# Electron affinity, surface energy and ionisation energy across films that contain germanium

Below are the electron affinity, surface energy and ionisation energy of 10 films that contain germanium, each calculated with LDA using GPAW 26.7.0.

```
crystal	crystal structure	film	electron affinity (eV)	surface energy (J/m²)	ionisation energy (eV)
GeO2(0001)	P3_121	5.6 Å	6.268	2.021	8.202
MgGeO3(11-20)	R-3	7.4 Å	4.634	1.752	7.339
Ge3N4(0001)	P6_3/m	6.1 Å	5.212	2.337	6.455
Si2GeN4(010)	P2_1/m	4.4 Å	5.441	2.963	6.135
ZnGeN2(100)	Pna2_1	13.5 Å	4.620	2.000	5.714
Ga2GeTe(11-20)	R3m	4.2 Å	4.133	0.526	5.200
MgGeN2(100)	Pna2_1	5.5 Å	3.643	1.850	5.191
ZnGeAs2(110)	I-42d	7.9 Å	4.788	0.808	5.091
Si3GeSnC3(11-20)	P3m1	8.3 Å	4.544	1.078	4.659
GeSn2C(11-20)	R3m	7.7 Å	4.313	0.729	4.433
```

The largest electron affinity in the table belongs to GeO2(0001), at 6.268 eV, and the smallest to MgGeN2(100), at 3.643 eV. The surface energy and the electron affinity tend to rise together in this table. MgGeN2(100) and ZnGeAs2(110) do not fit the tendency. With 1.850 J/m² against 0.808 J/m², MgGeN2(100) has the higher surface energy, while its electron affinity of 3.643 eV is smaller than the 4.788 eV of ZnGeAs2(110). I note that GeO2(0001) and ZnGeN2(100) are close in surface energy, 2.021 J/m² versus 2.000 J/m², yet far apart in electron affinity, 6.268 eV versus 4.620 eV.